Each row gives the calculated Poisson's ratio and bulk modulus of one of 18 crystals that contain aluminium (PET-OMat-S, UPET 0.3.1).

<table>
<tr><th>crystal</th><th>structure</th><th>Poisson's ratio</th><th>bulk modulus (GPa)</th></tr>
<tr><td>Sc3AlSi</td><td>Pm-3m</td><td>0.229</td><td>61</td></tr>
<tr><td>Al2Ga3SbAs3P</td><td>Cm</td><td>0.241</td><td>60</td></tr>
<tr><td>Al2CO</td><td>I-42d</td><td>0.266</td><td>149</td></tr>
<tr><td>AlAs</td><td>rock salt</td><td>0.272</td><td>73</td></tr>
<tr><td>AlFeO3</td><td>R32</td><td>0.281</td><td>209</td></tr>
<tr><td>TiMnAl2O6</td><td>R3</td><td>0.294</td><td>184</td></tr>
<tr><td>Al4Co3Ni</td><td>R3</td><td>0.308</td><td>156</td></tr>
<tr><td>Y4AlGaSb6</td><td>Pm</td><td>0.312</td><td>25</td></tr>
<tr><td>Sc3AlGa2N6</td><td>Cm</td><td>0.312</td><td>129</td></tr>
<tr><td>TiTaAl3Co3</td><td>P-4m2</td><td>0.326</td><td>148</td></tr>
<tr><td>Al6Ni2Ru</td><td>P-3m1</td><td>0.357</td><td>113</td></tr>
<tr><td>TiAl3Co3W</td><td>P-4m2</td><td>0.360</td><td>155</td></tr>
<tr><td>ZnAl3Co12</td><td>P4/mmm</td><td>0.374</td><td>173</td></tr>
<tr><td>TiAl2Ni</td><td>Pmc2_1</td><td>0.380</td><td>121</td></tr>
<tr><td>AlCo2Mo</td><td>Heusler</td><td>0.386</td><td>179</td></tr>
<tr><td>AlAuS2</td><td>P6_3/mmc</td><td>0.392</td><td>76</td></tr>
<tr><td>LaMgAlAu</td><td>F-43m</td><td>0.395</td><td>60</td></tr>
<tr><td>NbAlRhW</td><td>P4mm</td><td>0.459</td><td>190</td></tr>
</table>

At the extremes of Poisson's ratio stand NbAlRhW with 0.459 and Sc3AlSi with 0.229. The bulk modulus does not follow the Poisson's ratio in any clear way here. For the 3 crystals that contain oxygen, the Poisson's ratio averages 0.280. For the others it averages 0.340. The Poisson's ratio hardly separates AlCo2Mo (0.386) from AlAuS2 (0.392), but the bulk modulus does: 179 GPa against 76 GPa.